### Crystals that contain silver: calculated shear modulus and density of states near the Fermi level

Below are 7 crystals that contain silver. For each one, SIESTA calculations at the PBE level give the shear modulus and density of states near the Fermi level shown.

| crystal | structure | shear modulus (GPa) | DOS within 0.2 eV of the Fermi level (states/eV per atom) |
|---|---|---|---|
| CdAg | CsCl type | 31.2 | 0.252 |
| InAg3 | Cu3Au type | 23.1 | 0.306 |
| HfAg3 | Cu3Au type | 21.6 | 1.169 |
| LiAg2 | cubic Laves | 23.1 | 0.318 |
| Li2Ag | R3m | 10.9 | 0.360 |
| Ca4Li2CdAg | R-3m | 14.1 | 0.909 |
| AgWO3 | cubic perovskite | 67.4 | 0.233 |

The shear modulus ranges from 10.9 GPa for Li2Ag up to 67.4 GPa for AgWO3. As the shear modulus rises, the density of states near the Fermi level tends to fall. Compare HfAg3 and Li2Ag: the shear modulus is 21.6 GPa for HfAg3 and 10.9 GPa for Li2Ag, while the density of states near the Fermi level is 1.169 states/eV per atom and 0.360 states/eV per atom. So HfAg3 has the higher shear modulus but a higher density of states near the Fermi level.